Calculated values for films with (110) faces, mean nearest-neighbour distance and surface energy

This memo covers 10 films with (110) faces. Their mean nearest-neighbour distance and surface energy come from MACE-MPA-0 calculations run in MACE and are given in the table that follows.

```
crystal         crystal structure    film  mean nearest-neighbour distance (Å)  surface energy (J/m²)
SrCaTe2(110)               P4/mmm  19.4 Å                                3.238                   0.29
AlRu(110)               CsCl type   6.4 Å                                2.578                   2.27
NbCoPb(110)          half-Heusler  10.6 Å                                2.577                   1.51
ZnCu(110)               CsCl type  12.3 Å                                2.566                   1.02
TiCu(110)                  P4/nmm   8.8 Å                                2.559                   1.67
AgSe(110)             zinc blende   6.3 Å                                2.546                   0.19
MnCo2Si(110)              Heusler   7.8 Å                                2.379                   1.96
Ti2CN(110)                 P4/mmm   4.3 Å                                2.102                   2.09
Mg2ZnCdO4(110)               P4mm   8.9 Å                                2.093                   0.54
ZrO2(110)                I4_1/amd   5.7 Å                                1.990                   1.21
```

The surface energy and the mean nearest-neighbour distance of these crystals do not follow each other in any clear way. The mean nearest-neighbour distance spans a range from 1.990 Å for ZrO2(110) up to 3.238 Å for SrCaTe2(110).